Using VASP 6.6.1 and the rev-vdW-DF2 method, we computed the electron affinity, ionisation energy and mean nearest-neighbour distance for 11 sheets that contain oxygen, and the table gathers them in one place.

| crystal | form | electron affinity (eV) | ionisation energy (eV) | mean nearest-neighbour distance (Å) |
|---|---|---|---|---|
| CdPb3O4 | single layer | 2.825 | 4.209 | 2.3032 |
| GePbO2 | 2 layers | 2.729 | 4.731 | 2.0029 |
| Ge3Sb2O9 | 2 layers | 2.561 | 5.803 | 1.7931 |
| CrClO | single layer | 5.151 | 5.822 | 2.0911 |
| ZnPtO2 | 2 layers | 5.206 | 5.908 | 2.0587 |
| PbSeO3 | single layer | 2.532 | 6.154 | 1.8483 |
| B2O3 | single layer | 1.960 | 7.281 | 1.3735 |
| NiCl2O8 | single layer | 6.642 | 8.111 | 1.5122 |
| MoO3 | 2 layers | 6.989 | 8.676 | 1.7692 |
| AsPO4 | 2 layers | 4.890 | 8.895 | 1.5942 |
| WO2F2 | 3 layers | 6.561 | 8.971 | 1.8218 |

The mean nearest-neighbour distance ranges from 1.3735 Å for B2O3 up to 2.3032 Å for CdPb3O4. Crystals with a higher ionisation energy tend to have a smaller mean nearest-neighbour distance. The tendency does not hold everywhere. Compared with B2O3, WO2F2 has a higher ionisation energy (8.971 eV against 7.281 eV) but a larger mean nearest-neighbour distance (1.8218 Å against 1.3735 Å).